Density of states near the Fermi level, density and lattice parameter a computed for crystals of space group P3m1 that contain nitrogen

Calculations with PBE+D3 in CP2K give the density of states near the Fermi level, density and lattice parameter a of the 6 crystals of space group P3m1 that contain nitrogen shown in the table. The mean atomic mass is not a result of the calculations. It follows directly from the chemical formula.

```
crystal    mean atomic mass (u)  DOS within 0.2 eV of the Fermi level (states/eV per atom)  density (g/cm³)  a (Å)
Ga2AsN                       57                                                       0.14             5.54  3.607
GaInAsN                      68                                                       0.11             5.83  3.792
In2PN                        69                                                       0.13             5.48  3.860
Ga2InSbN2                    67                                                       0.23             6.40  3.214
In2AsN                       80                                                       0.20             6.00  3.911
AlIn2AsN2                    60                                                       0.27             5.70  3.225
```

The largest lattice parameter a in the table belongs to In2AsN, with 3.911 Å. The smallest belongs to Ga2InSbN2, with 3.214 Å. As a rule, though not without exception, a crystal with a larger lattice parameter a also has a higher mean atomic mass. An exception: Ga2AsN has a larger lattice parameter a than Ga2InSbN2 (3.607 Å and 3.214 Å), but the mean atomic mass of Ga2AsN, 57 u, is lower than that of Ga2InSbN2, 67 u.